For 15 crystals that contain cobalt I calculated the shear modulus, minimum optical phonon frequency and Debye temperature with MACE-MPA-0, using MACE, and collected the results in the table below.

| crystal | structure | shear modulus (GPa) | min. optical phonon at Γ (cm⁻¹) | elastic Debye temperature (K) |
|---|---|---|---|---|
| FeCoB | Pbcm | 146.13 | 141 | 687.5 |
| Co2NiB | Pnma | 93.01 | 118 | 529.8 |
| VCoAs2 | Pmn2_1 | 69.81 | 104 | 417.2 |
| Co3Pd | Cu3Au type | 101.16 | 92 | 466.1 |
| HfAlCo2 | P4/mmm | 80.11 | 92 | 397.0 |
| Co3Ni2Si10 | Immm | 66.19 | 86 | 523.7 |
| Co2RhRu | R-3m | 128.03 | 85 | 495.5 |
| Hf4CoIr3Sb4 | P-43m | 70.00 | 82 | 289.2 |
| CoNi2Mo2 | I4mm | 60.84 | 72 | 361.7 |
| Fe3Co4Pt | Cmmm | 69.44 | 67 | 379.7 |
| Fe5Co3Pt2 | P4/mmm | 83.68 | 60 | 392.6 |
| CoPdB | Ima2 | 53.98 | 57 | 369.1 |
| CoPtSi | Pm | 61.29 | 55 | 322.0 |
| NbCo2Mo | Cmmm | 78.38 | 55 | 405.8 |
| CrFeCo2N4 | Cm | 37.90 | 54 | 390.1 |

As a rough rule, crystals with a higher minimum optical phonon frequency here also tend to have a higher Debye temperature, though not in every case. For Hf4CoIr3Sb4 and NbCo2Mo, the minimum optical phonon frequency is 82 cm⁻¹ and 55 cm⁻¹, and the Debye temperature is 289.2 K and 405.8 K. Here the crystal with the higher minimum optical phonon frequency has the lower Debye temperature, against the tendency. A further case is VCoAs2 against Co3Ni2Si10. With 104 cm⁻¹ against 86 cm⁻¹, VCoAs2 has the higher minimum optical phonon frequency, but its Debye temperature is lower: 417.2 K against 523.7 K. Of all the entries, Hf4CoIr3Sb4 has the lowest Debye temperature (289.2 K), while FeCoB has the highest (687.5 K).